# Computed degree of spin polarisation near the Fermi level, maximum atomic spin moment and density of states near the Fermi level for crystals that contain nickel

The table we put together listed the degree of spin polarisation near the Fermi level, maximum atomic spin moment and density of states near the Fermi level of 11 crystals that contain nickel, all calculated with r2SCAN in VASP 6.6.1. Before any of this, the crystal structures had been relaxed with PBEsol.

```
crystal               degree of spin polarisation (%)  max. spin moment of an atom (μB)  DOS within 0.2 eV of the Fermi level (states/eV per atom)
AlNi7 (I4/mmm)                                     60                              0.68                                                       1.00
Fe2Ni2Pt5Si (P4/mmm)                               58                              3.18                                                       0.79
MnFeCoNi5 (Pmm2)                                   35                              3.52                                                       0.44
MnNi (CsCl type)                                   43                              3.78                                                       0.55
VNiPd (P4/nmm)                                     59                              1.43                                                       0.85
Fe2CoNi (Heusler)                                  78                              3.03                                                       1.25
NiPd3 (C2/c)                                       60                              1.12                                                       0.83
FeNi6Pt (Fm-3m)                                    58                              3.22                                                       0.69
CoNi8 (I4/mmm)                                     73                              2.00                                                       1.03
Fe3Co2Ni (P4/mmm)                                  66                              3.00                                                       0.80
Fe2Ni3Pt3 (P-4m2)                                  53                              3.36                                                       0.57
```

There was a rough trend: a higher degree of spin polarisation near the Fermi level tended to come with a higher density of states near the Fermi level. An exception we marked was Fe3Co2Ni. Its degree of spin polarisation near the Fermi level of 66 % was higher than the 59 % of VNiPd, but its density of states near the Fermi level of 0.80 states/eV per atom came out lower than the 0.85 states/eV per atom of VNiPd.